## Table of Drude plasma energy and mean nearest-neighbour distance for crystals that contain hafnium

Listed below are 8 crystals that contain hafnium together with their Drude plasma energy and mean nearest-neighbour distance. All values were calculated with r2SCAN using the unnamed code.

```json
[
  {"crystal": "HfMo2N", "structure": "Cmmm", "Drude plasma energy (eV)": 5.17, "mean nearest-neighbour distance (Å)": 2.1431},
  {"crystal": "ScHfAl", "structure": "P4/nmm", "Drude plasma energy (eV)": 2.81, "mean nearest-neighbour distance (Å)": 2.9412},
  {"crystal": "HfTi2N", "structure": "Cmmm", "Drude plasma energy (eV)": 3.59, "mean nearest-neighbour distance (Å)": 2.1100},
  {"crystal": "HfNbC2", "structure": "P-6m2", "Drude plasma energy (eV)": 3.83, "mean nearest-neighbour distance (Å)": 2.3010},
  {"crystal": "Hf3N2", "structure": "R-3m", "Drude plasma energy (eV)": 3.62, "mean nearest-neighbour distance (Å)": 2.2681},
  {"crystal": "Zr2Hf2C", "structure": "P4/mmm", "Drude plasma energy (eV)": 3.63, "mean nearest-neighbour distance (Å)": 2.4712},
  {"crystal": "HfTiGe2", "structure": "P4/mmm", "Drude plasma energy (eV)": 2.61, "mean nearest-neighbour distance (Å)": 2.6541},
  {"crystal": "HfWSi", "structure": "P3m1", "Drude plasma energy (eV)": 3.13, "mean nearest-neighbour distance (Å)": 2.5436}
]
```

A tendency can be seen for the mean nearest-neighbour distance to be smaller in crystals whose Drude plasma energy is higher. HfNbC2 and HfTi2N go against this. Although the Drude plasma energy of HfNbC2 (3.83 eV) is higher than that of HfTi2N (3.59 eV), a larger mean nearest-neighbour distance is obtained for HfNbC2: 2.3010 Å against 2.1100 Å. The mean nearest-neighbour distance of ScHfAl, 2.9412 Å, is the largest value in the table. At the other end, 2.1100 Å is obtained for HfTi2N.